Band gaps of crystals of two elements, calculated values

Using the unnamed code at the PBE+D3(BJ) level, I obtained the band gaps of 11 crystals of two elements, as listed below. The column of mean atomic mass needs no calculation, since the formula determines it.

```
crystal	band gap (eV)	mean atomic mass (u)
BaTe (CsCl type)	0.8	132
CdI2 (P6_3mc)	2.2	122
AlSb (zinc blende)	1.2	74
AlNi3 (Cu3Au type)	0.0	51
NbSi2 (P6_222)	0.0	50
AlFe (CsCl type)	0.0	41
VN (rock salt)	0.0	32
PF2 (P6/mmm)	0.0	23
BeS (rock salt)	1.0	21
AlN (rock salt)	4.7	20
BeO (wurtzite)	7.7	13
```

I looked for a connection between the band gap and the mean atomic mass but see none that is clear.